## Crystals of space group C222: formation energy and band gap

This table gives calculated values of the formation energy and band gap for 10 crystals of space group C222, with every calculation done in SIESTA 5.4.2 at the AM05 level.

| crystal | formation energy (eV/atom) | band gap (eV) |
|---|---|---|
| AuHgGe8 | 0.12 | 0.000 |
| Ge2CO6 | -1.22 | 3.073 |
| Ti4GeSnO12 | -2.50 | 3.349 |
| InSn | 0.04 | 0.000 |
| Zr2HfTiO8 | -3.46 | 2.987 |
| Al2Ga4P3N3 | -0.51 | 0.950 |
| Ge2SnO6 | -1.34 | 2.306 |
| AuHgSn8 | -0.09 | 0.000 |
| TiGe2O6 | -2.01 | 3.872 |
| MgZn2O3 | -1.83 | 1.616 |

In most cases, the crystals with a larger band gap are the ones whose formation energy is lower, so the two properties tend to change in opposite directions. Not all crystals fit this pattern, as the case of Ge2CO6 and MgZn2O3 shows: the band gap of Ge2CO6 is larger (3.073 eV against 1.616 eV), while its formation energy is higher (-1.22 eV/atom against -1.83 eV/atom). A mean formation energy of -2.66 eV/atom is found for the 3 crystals that contain titanium, against -0.69 eV/atom for all the others.